## Crystals of space group Fm-3m: minimum direct gaps

GPAW calculations with HSE06@PBE gave the minimum direct gaps of the 7 crystals of space group Fm-3m tabulated below. All calculations use structures relaxed earlier with r2SCAN. The mean atomic mass is not calculated but follows from the formula.

```
crystal   minimum direct gap (eV)  mean atomic mass (u)
Rb2GeF6                      8.65                 39.73
K3LaCl6                      5.77                 46.89
Cs2ZrF6                      9.62                 52.34
K3LaBr6                      4.85                 73.56
CsTlF3                       3.80                 78.86
Cs2ZrBr6                     4.30                 92.94
K3LaI6                       4.03                101.76
```

The minimum direct gap is largest for Cs2ZrF6 and smallest for CsTlF3, at 9.62 eV and 3.80 eV. A higher mean atomic mass tends to go with a smaller minimum direct gap.

The tendency fails for Cs2ZrF6 compared with Rb2GeF6: mean atomic mass 52.34 u against 39.73 u, yet minimum direct gap 9.62 eV against 8.65 eV, so its minimum direct gap is larger despite its higher mean atomic mass. The minimum direct gap drops steadily as one element is replaced by the next heavier member of its group (K3LaCl6 5.77 eV, K3LaBr6 4.85 eV, K3LaI6 4.03 eV).